**Crystals that contain lanthanum: computed Young's modulus, minimum direct gap, elastic constant C11 and elastic constant C13**

Calculated values of the Young's modulus, minimum direct gap, elastic constant C11 and elastic constant C13 are reported for 11 crystals that contain lanthanum. All calculations were performed with the unnamed code at the r2SCAN level.

<table>
<tr><th>crystal</th><th>structure</th><th>Young's modulus (GPa)</th><th>minimum direct gap (eV)</th><th>C11 (GPa)</th><th>C13 (GPa)</th></tr>
<tr><td>Ba2LaSbO6</td><td>R-3</td><td>69.48</td><td>4.9</td><td>176.12</td><td>92.11</td></tr>
<tr><td>LaClO</td><td>P4/nmm</td><td>96.41</td><td>4.6</td><td>141.26</td><td>55.04</td></tr>
<tr><td>La4Y2O9</td><td>R3</td><td>102.27</td><td>4.5</td><td>217.27</td><td>85.96</td></tr>
<tr><td>LaAgO2</td><td>R-3m</td><td>64.49</td><td>3.5</td><td>150.65</td><td>69.74</td></tr>
<tr><td>La4CdS6O</td><td>P6_3mc</td><td>82.38</td><td>2.8</td><td>116.38</td><td>45.91</td></tr>
<tr><td>LaH2F</td><td>P6/mmm</td><td>61.46</td><td>2.8</td><td>107.68</td><td>9.64</td></tr>
<tr><td>La2O3</td><td>P-4m2</td><td>100.62</td><td>2.5</td><td>165.29</td><td>54.42</td></tr>
<tr><td>LaIn2N3</td><td>P-3m1</td><td>170.30</td><td>1.3</td><td>251.63</td><td>94.37</td></tr>
<tr><td>LaSc2S4Cl</td><td>P4/mmm</td><td>47.91</td><td>1.0</td><td>96.37</td><td>36.11</td></tr>
<tr><td>LaSc2S4I</td><td>P4/mmm</td><td>43.62</td><td>1.0</td><td>89.30</td><td>31.91</td></tr>
<tr><td>LaZnSbO</td><td>P4/nmm</td><td>44.14</td><td>0.2</td><td>149.02</td><td>40.60</td></tr>
</table>

In most cases, the elastic constant C11 is higher where the elastic constant C13 is higher. An exception is provided by Ba2LaSbO6 and La4Y2O9: Ba2LaSbO6 has the higher elastic constant C13 (92.11 GPa against 85.96 GPa), yet its elastic constant C11 is lower (176.12 GPa against 217.27 GPa). With 94.37 GPa, the elastic constant C13 of LaIn2N3 is the highest in the set. The lowest elastic constant C13, 9.64 GPa, is calculated for LaH2F. For the 3 crystals that contain sulfur, the elastic constant C13 averages 37.98 GPa, against 62.73 GPa for all other entries.